**A table of band gap and ionisation energy for films with (010) faces**

The table below lists the band gap and ionisation energy of 9 films with (010) faces, all calculated with vdW-DF-C09 in SIESTA 5.4.2. These calculations start from crystal structures that had been relaxed with another method, namely PBEsol.

```
crystal	crystal structure	film	band gap (eV)	ionisation energy (eV)
V2CdO6(010)	C2/m	5.3 Å	2.1	7.0
LiHC2O2(010)	P-1	4.7 Å	2.8	6.1
TaNbO5(010)	Cm	9.6 Å	2.0	6.0
KCSN(010)	Pbcm	6.6 Å	4.4	6.0
Li3Al2GaO6(010)	C2/m	4.3 Å	2.4	5.5
AlInCu2O4(010)	C2/m	6.1 Å	0.5	5.0
GaIn2As3(010)	Cc	12.6 Å	0.8	4.9
GaIn2AsP2(010)	Imm2	6.1 Å	0.4	4.8
Bi4PClO4(010)	C2/m	7.7 Å	1.0	4.5
```

There is a tendency here: the larger the band gap, the higher the ionisation energy. It does not hold for every pair. Not every pair follows this. The ionisation energy of KCSN(010) (6.0 eV) is lower than that of V2CdO6(010) (7.0 eV), even though KCSN(010) has a larger band gap, 4.4 eV against 2.1 eV.